The band gaps of the 13 crystals that contain oxygen in the following table are calculated values, obtained with optB86b-vdW as implemented in VASP 6.6.1. The calculations start from structures that had already been relaxed with rVV10. The column of mean atomic masses is taken from the formulas and does not come from the calculations.

| crystal | structure | mean atomic mass (u) | band gap (eV) |
|---|---|---|---|
| LiCoH4O4 | P-1 | 13.39 | 1.1 |
| TaWO4 | P-6m2 | 71.46 | 0.0 |
| Ge4TeSeSO | Pm | 68.14 | 0.4 |
| FePtH4O4 | P2/m | 31.90 | 0.0 |
| ZnCdO2 | P4mm | 52.45 | 0.0 |
| NbSn2BiO6 | Pmm2 | 63.53 | 1.6 |
| Sn4TeSeSO | Pm | 91.18 | 0.3 |
| ZnGeO2 | Pmma | 42.50 | 0.2 |
| GeSnO4 | P-3m1 | 42.56 | 1.5 |
| WMoO6 | Pmc2_1 | 46.97 | 1.4 |
| FeNiH4O4 | P2/m | 18.26 | 0.0 |
| CoAuH4O4 | P-1 | 32.39 | 0.0 |
| CdSnO2 | P4mm | 65.78 | 0.0 |

Across these entries, the mean atomic mass does not follow the band gap in any recognizable way.